The table contains 7 crystals that contain oxygen together with their band gaps, which were calculated with PBE0 in VASP 6.6.1. Before these calculations, all structures had been relaxed with PBE. The column with the mean atomic mass was added from the formulas and was not an output of the calculations.

| crystal | band gap (eV) | mean atomic mass (u) |
|---|---|---|
| ZrTiGe2O6 (Pmm2) | 3.31 | 38 |
| Sr2TiPbO6 (P4mm) | 2.64 | 53 |
| HfTiO4 (Pnc2) | 5.50 | 48 |
| SnSiO4 (Pnc2) | 4.55 | 35 |
| BaTiO3 (R-3) | 5.91 | 47 |
| WO3 (P6/mmm) | 2.21 | 58 |
| Ba2YbSbO6 (Fm-3m) | 5.67 | 67 |

I looked for a link between mean atomic mass and band gap but found none that was clear in these data. At the top end, the band gap of BaTiO3 was 5.91 eV. At the bottom end was WO3, with a band gap of 2.21 eV.